Point defects in crystals that contain carbon compared by distance to the site's neighbours, change in volume per atom and maximum gap near the Fermi level

We calculate the distance to the site's neighbours, change in volume per atom and maximum gap near the Fermi level of 10 point defects in crystals that contain carbon. We use PBE and run the calculations in Quantum ESPRESSO. The table below shows the results.

| crystal | crystal structure | defect | mean distance to neighbours (Å) | change in volume (%) | max. gap near the Fermi level (eV) |
|---|---|---|---|---|---|
| BC2N | P222_1 | 25% S | 1.7951 | 12.6 | 0.25 |
| ZnCO3 | R-3c | Sb-doped, cell of 40 atoms | 2.4282 | 5.8 | 3.03 |
| Si6GeC5 | P31m | Sn-doped, cell of 36 atoms | 2.2011 | 2.3 | 1.39 |
| TiSiC2 | R3m | Zr-doped, cell of 28 atoms | 2.1479 | 1.8 | 1.23 |
| Si2GeC3 | P3m1 | Ga-doped, cell of 24 atoms | 2.0517 | 1.2 | 0.61 |
| Mg2C2S3O3 | C2 | N-doped, cell of 30 atoms | 1.2825 | 1.1 | 2.12 |
| SiC | P6_3mc | 6.25% B, +4.5% biaxial strain in the (0001) plane | 1.9962 | 0.7 | 1.63 |
| SiSnC2 | P6_3mc | N-doped, cell of 32 atoms | 2.1094 | 0.0 | 0.31 |
| ZrSi5C6 | R3 | 4.17% N | 2.0377 | -0.3 | 1.05 |
| NiCO3 | R-3c | 16.7% N | 1.3120 | -2.8 | 1.73 |

- The maximum gap near the Fermi level ranges from 0.25 eV for BC2N with 25% S to 3.03 eV for Sb-doped ZnCO3.
- We find no clear link between the maximum gap near the Fermi level and the change in volume per atom in these crystals.
- Group the crystals. Those that contain oxygen (3 of them) average 2.29 eV in maximum gap near the Fermi level. The remaining ones average 0.92 eV.